Each row of the table is one of 10 films with (001) faces that contain oxygen. The columns hold mean nearest-neighbour distance and surface energy. These were obtained from calculations with rigid-ion Morse in LAMMPS 22 Jul 2025.

| crystal | crystal structure | film | mean nearest-neighbour distance (Å) | surface energy (J/m²) |
|---|---|---|---|---|
| Ba2SnO4(001) | I4/mmm | 6.6 Å | 2.30 | 0.619 |
| ZnSn2O5(001) | Cmcm | 5.1 Å | 1.94 | 2.024 |
| GdScO3(001) | Pnma | 5.4 Å | 2.11 | 1.413 |
| GeO2(001) | P4_2/mnm | 5.8 Å | 1.73 | 1.752 |
| ZrSiO4(001) | I4_1/a | 10.5 Å | 1.72 | 1.729 |
| SnO2(001) | Fd-3m | 8.9 Å | 2.02 | 1.313 |
| ZnSnO3(001) | C2/m | 17.7 Å | 1.96 | 1.065 |
| TiO2(001) | rutile | 4.4 Å | 1.81 | 2.399 |
| ZrO2(001) | I4_1/amd | 5.3 Å | 2.09 | 1.687 |
| CaO(001) | rock salt | 14.2 Å | 2.39 | 0.814 |

The highest surface energy in the table is that of TiO2(001), 2.399 J/m². The lowest is that of Ba2SnO4(001), 0.619 J/m². In this table, a larger mean nearest-neighbour distance tends to go with a lower surface energy. The tendency has exceptions. ZnSn2O5(001) and ZrSiO4(001) are an example of an exception. Although the mean nearest-neighbour distance of ZnSn2O5(001) is larger, at 1.94 Å against 1.72 Å, its surface energy is higher, at 2.024 J/m² against 1.729 J/m². ZnSn2O5(001) and ZnSnO3(001) have nearly the same mean nearest-neighbour distance, 1.94 Å and 1.96 Å. Their surface energy differs clearly, with 2.024 J/m² for ZnSn2O5(001) and 1.065 J/m² for ZnSnO3(001).